The table collects the calculated maximum atomic spin moment and maximum gap near the Fermi level of 10 point defects in crystals that contain indium, obtained with HSE06 as implemented in the unnamed code. The geometries used here had been obtained beforehand by relaxation with PBEsol.

```
crystal	crystal structure	defect	max. spin moment of an atom (μB)	max. gap near the Fermi level (eV)
AlGa3In2N6	P3m1	N vacancy (site 1 of 6), cell of 47 atoms	0.029	1.144
Sc2GaInN4	P2_1/m	Cd-doped, cell of 32 atoms	0.216	1.679
InSb	zinc blende	Gd-doped, cell of 32 atoms	7.129	0.672
MgIn2S4	spinel	Na-doped, cell of 28 atoms	0.111	2.522
ScInN2	P4/mmm	Sc vacancy, cell of 31 atoms	0.133	1.286
ZnIn2O4	spinel	Zn-on-In antisite, cell of 28 atoms	0.156	2.096
GaInTe2	–	Hg-doped, sheet, cell of 36 atoms	0.070	1.424
ScInCu2O4	C2/m	N-doped, −0.75% biaxial strain in the (001) plane, cell of 32 atoms	0.421	1.794
Sc2GaInO6	R3	Sc vacancy (site 1 of 2), cell of 39 atoms	0.582	2.804
Sc2Ga5InN8	P-42m	N interstitial, cell of 33 atoms	0.213	2.063
```

The maximum gap near the Fermi level is largest for the Sc vacancy in Sc2GaInO6 (2.804 eV) and smallest for Gd-doped InSb (0.672 eV). Within this set, the maximum gap near the Fermi level cannot be inferred from the maximum atomic spin moment, as no clear trend connects the two. When the table is divided into the 3 crystals that contain oxygen and the others, mean maximum gaps near the Fermi level of 2.231 eV and 1.541 eV are found, respectively.